For 11 crystals that contain selenium, the band gaps were computed with SCAN. The program used was GPAW 26.7.0. The table summarises the results. The crystal structures used here had previously been relaxed with r2SCAN+rVV10. The mean atomic mass given in the table is not a result of the calculations. It follows directly from the chemical formula.

```
crystal      structure  mean atomic mass (u)  band gap (eV)
TaMo2Te4Se2       P3m1                   116           0.00
HgSnTeSe         P-6m2                   131           0.00
CdPbSe2           P4mm                   119           0.00
MgSn5Se6          P4mm                    91           0.20
GeBi2Sb2Se7       P3m1                   107           0.34
GeSnTeSe         P-6m2                    99           0.49
Ge4Te2SeS           Pm                    82           0.49
WMo2Te4Se2        P3m1                   116           0.50
Ge2TeSe         Pmc2_1                    88           0.66
Ge4TeSe3            Pm                    82           0.71
GeSnSe2             Pm                    87           0.84
```

- It is useful to divide the table into two groups. For the 6 crystals that contain germanium, the mean band gap is 0.59 eV. For the other crystals it is 0.14 eV.
- There is a general tendency for the mean atomic mass to be lower where the band gap is larger.
- Not every crystal fits this picture. For WMo2Te4Se2 the band gap is 0.50 eV, which is larger than the 0.20 eV of MgSn5Se6, but for MgSn5Se6 the mean atomic mass is 91 u, and that of WMo2Te4Se2, 116 u, is higher.
- The same kind of deviation appears for Ge2TeSe and Ge4Te2SeS. The band gap is larger for Ge2TeSe (0.66 eV) than for Ge4Te2SeS (0.49 eV), and yet Ge2TeSe has the higher mean atomic mass, 88 u compared with 82 u.